Defect formation energy and gap between filled and empty levels of point defects in crystals that contain selenium

Calculations with rev-vdW-DF2 in Quantum ESPRESSO gave the defect formation energy and gap between filled and empty levels of 15 point defects in crystals that contain selenium. The table below shows the results.

\begin{tabular}{lrrrr}
\hline
crystal & crystal structure & defect & defect formation energy (eV) & gap between filled and empty levels (eV) \\
\hline
ZrHf3Se5S3 & Cm & Hf vacancy (site 2 of 3), cell of 23 atoms & 6.350 & 0.509 \\
Mo2Te3Se & P3m1 & Te interstitial, cell of 25 atoms & 3.611 & 0.410 \\
WTeSe & Pm & W vacancy (next to 5 Se and 1 Te), cell of 23 atoms & 3.484 & 0.079 \\
Mo4Se5S3 & P3m1 & S vacancy (site 3 of 3), cell of 35 atoms & 3.411 & 0.000 \\
WMoTe3Se & P3m1 & Se-on-W antisite, cell of 24 atoms & 2.233 & 0.000 \\
MoSeS & P-6m2 & S interstitial, cell of 25 atoms & 2.197 & 0.380 \\
GeSnSe2 & Pmc2\_1 & Ge interstitial, cell of 33 atoms & 1.850 & 0.017 \\
PtSnSe2S2 & P3m1 & Sn-on-S antisite (next to 3 Sn), cell of 24 atoms & 1.656 & 0.000 \\
Sb2Te2Se & P-1 & Sb vacancy (next to 2 Se and 4 Te), cell of 29 atoms & 1.491 & 0.000 \\
Ge2SnTe2Se & P3m1 & Ge vacancy (next to 6 Te), cell of 23 atoms & 0.656 & 0.000 \\
Zr2Se3S & Cm & Se-on-S antisite, cell of 36 atoms & 0.478 & 0.290 \\
GeSb2Se4 & R3m & Sb-on-Ge antisite, cell of 28 atoms & 0.316 & 0.000 \\
GeSnSeS & Pm & Se-on-S antisite (next to 3 Sn), cell of 32 atoms & 0.287 & 0.552 \\
GeSb2Te2Se2 & R3m & Se-on-Sb antisite (next to 3 Sb and 3 Se), cell of 28 atoms & 0.160 & 0.000 \\
GaIn3Se2S2 & R3m & In-on-Ga antisite, +2.4\% biaxial strain in the (0001) plane, cell of 32 atoms & -0.135 & 0.131 \\
\hline
\end{tabular}

The 7 crystals that contain sulfur have a mean gap between filled and empty levels of 0.266 eV. The others have a mean of 0.063 eV. These crystals show no clear trend in the defect formation energy with the gap between filled and empty levels.

The energies refer to neutral defects, with atoms exchanged with the pure elements.